**Calculated densities of states near the Fermi level of crystals of space group P-6m2 that contain nitrogen**

We calculated the densities of states near the Fermi level of 15 crystals of space group P-6m2 that contain nitrogen with PBE, using CP2K, and collect the results in the table below. Prior to these calculations, the crystal structures were relaxed with PBEsol. The column for the mean atomic mass contains values derived from the chemical formulae, not from the calculations.

<table>
<tr><th>crystal</th><th>DOS within 0.2 eV of the Fermi level (states/eV per atom)</th><th>mean atomic mass (u)</th></tr>
<tr><td>TaMoN2</td><td>0.53</td><td>76.23</td></tr>
<tr><td>ScTaNO</td><td>0.52</td><td>63.98</td></tr>
<tr><td>Hf2Mo2CN3</td><td>0.49</td><td>75.36</td></tr>
<tr><td>Cr2CN</td><td>0.45</td><td>32.50</td></tr>
<tr><td>TiMo3N4</td><td>0.45</td><td>48.97</td></tr>
<tr><td>NbMoN2</td><td>0.43</td><td>54.22</td></tr>
<tr><td>VMoN2</td><td>0.39</td><td>43.73</td></tr>
<tr><td>Ag6AsN</td><td>0.38</td><td>92.02</td></tr>
<tr><td>Nb2MoCN2</td><td>0.30</td><td>53.63</td></tr>
<tr><td>Ga2CuSnN4</td><td>0.20</td><td>47.22</td></tr>
<tr><td>TaNbN2</td><td>0.18</td><td>75.47</td></tr>
<tr><td>HfNb3N4</td><td>0.18</td><td>64.15</td></tr>
<tr><td>Al2CuSiN4</td><td>0.18</td><td>25.20</td></tr>
<tr><td>Nb4VN5</td><td>0.14</td><td>49.26</td></tr>
<tr><td>TaNb4N5</td><td>0.10</td><td>62.26</td></tr>
</table>

With a density of states near the Fermi level of 0.53 states/eV per atom, TaMoN2 stands at the upper end of the range, while TaNb4N5, at 0.10 states/eV per atom, marks the lower end. No systematic correlation between the mean atomic mass and the density of states near the Fermi level is apparent in these data.

Hf2Mo2CN3 and TaNbN2 have nearly the same mean atomic mass (75.36 u and 75.47 u) but clearly different values of the density of states near the Fermi level (0.49 states/eV per atom and 0.18 states/eV per atom). Averaged over the 6 crystals that contain niobium, the density of states near the Fermi level is 0.22 states/eV per atom, against 0.40 states/eV per atom for the others. Each step down the group in the series VMoN2 0.39 states/eV per atom, NbMoN2 0.43 states/eV per atom, TaMoN2 0.53 states/eV per atom is accompanied by an increase in the density of states near the Fermi level.

It should be kept in mind that such calculations do not establish whether every one of these crystals can be synthesised, and several exist only on paper.